Reading a table of point defects in crystals that contain oxygen: distance to the site's neighbours and change in volume per atom

For this exercise we take 19 point defects in crystals that contain oxygen and tabulate their distance to the site's neighbours and change in volume per atom. Every value was calculated with MACE-MPA-0, using MACE.

```
crystal     crystal structure                                              defect  mean distance to neighbours (Å)  change in volume (%)
Mg3Zn3Se5O                 R3                          In-doped, cell of 24 atoms                            2.239                 1.258
AlGaO3                    R32                          Pb-doped, cell of 40 atoms                            2.194                 4.418
ScAlIn2O6                  R3                          Zn-doped, cell of 40 atoms                            2.127                 2.052
BaWO4                  I4_1/a                           V-doped, cell of 24 atoms                            1.764                -2.638
ZnAl2O4                spinel                          Sb-doped, cell of 28 atoms                            2.141                 3.617
AlGa2InO6                  Cm                          Co-doped, cell of 30 atoms                            1.891                 0.475
TiO2                   rutile   12.5% In, +1.2% biaxial strain in the (001) plane                            2.136                 1.802
Ca4As2O                I4/mmm                                              25% Sn                            3.289                 4.287
GeNi2O4                spinel                          Sb-doped, cell of 28 atoms                            1.951                 3.147
MgNi4O8                  R-3m                          Ag-doped, cell of 26 atoms                            2.110                 4.275
Ba4Nb2O9               P6_3/m                          Ti-doped, cell of 30 atoms                            1.861                -1.445
ReO3                   P6_322  16.7% Nb, +1.5% biaxial strain in the (0001) plane                            2.007                 0.960
RhO2                   rutile                                             12.5% F                            2.109                 1.983
ZrHfO4                 P2_1/m                          In-doped, cell of 24 atoms                            2.276                 2.114
Zr3GeO8                  Cmmm                          Sb-doped, cell of 48 atoms                            2.035                -0.362
Cu7AgO4                  P2/m                           P-doped, cell of 24 atoms                            2.177                 4.002
CaTiO3                   Pnma                          Ta-doped, cell of 40 atoms                            1.995                 1.345
MgSiO3                   C2/c                          Au-doped, cell of 40 atoms                            2.366                 5.076
Mg5Zn2O7                 C2/m                                              10% Cu                            2.164                 0.300
```

Looking down the change in volume per atom column, the values run from -2.638 % for V-doped BaWO4 up to 5.076 % for Au-doped MgSiO3. The distance to the site's neighbours and the change in volume per atom broadly rise together: the crystals with a larger distance to the site's neighbours are, for the most part, those with a larger change in volume per atom. Compare Mg5Zn2O7 with 10% Cu with Sb-doped GeNi2O4. The distance to the site's neighbours of Mg5Zn2O7 with 10% Cu is larger (2.164 Å against 1.951 Å), while its change in volume per atom is smaller (0.300 % against 3.147 %). A further case runs against the trend. For In-doped Mg3Zn3Se5O the distance to the site's neighbours is 2.239 Å and for Ag-doped MgNi4O8 it is 2.110 Å, so In-doped Mg3Zn3Se5O has the larger distance to the site's neighbours. Even so, the change in volume per atom of In-doped Mg3Zn3Se5O, 1.258 %, is smaller than the 4.275 % of Ag-doped MgNi4O8. A near match in distance to the site's neighbours between P-doped Cu7AgO4 and Mg5Zn2O7 with 10% Cu (2.177 Å against 2.164 Å) does not carry over to the change in volume per atom, which is 4.002 % for P-doped Cu7AgO4 and 0.300 % for Mg5Zn2O7 with 10% Cu.